Below are the density of states near the Fermi level and work function of 6 films with (100) faces. All values come from HSE06 calculations run in the unnamed plane-wave code. These results rest on structures relaxed earlier with r2SCAN.

| crystal | crystal structure | film | DOS within 0.2 eV of the Fermi level (states/eV per atom) | work function (eV) |
|---|---|---|---|---|
| Sc2AlSi2(100) | P4/mbm | 16.4 Å | 0.331 | 3.6 |
| Sc5GeTe4(100) | I4/m | 13.7 Å | 0.522 | 3.1 |
| V2In(100) | I4/mmm | 6.3 Å | 0.673 | 3.5 |
| Ta8Pd(100) | I4/mmm | 19.3 Å | 0.678 | 3.8 |
| Nb8In(100) | I4/mmm | 19.7 Å | 0.826 | 3.8 |
| Nb8Au(100) | I4/mmm | 9.7 Å | 0.912 | 3.8 |

Crystals with a larger work function mostly have a higher density of states near the Fermi level as well, though not in every case. The trend does not hold for Sc2AlSi2(100) and Sc5GeTe4(100). Although Sc2AlSi2(100) has the larger work function (3.6 eV against 3.1 eV), its density of states near the Fermi level is lower: 0.331 states/eV per atom against 0.522 states/eV per atom.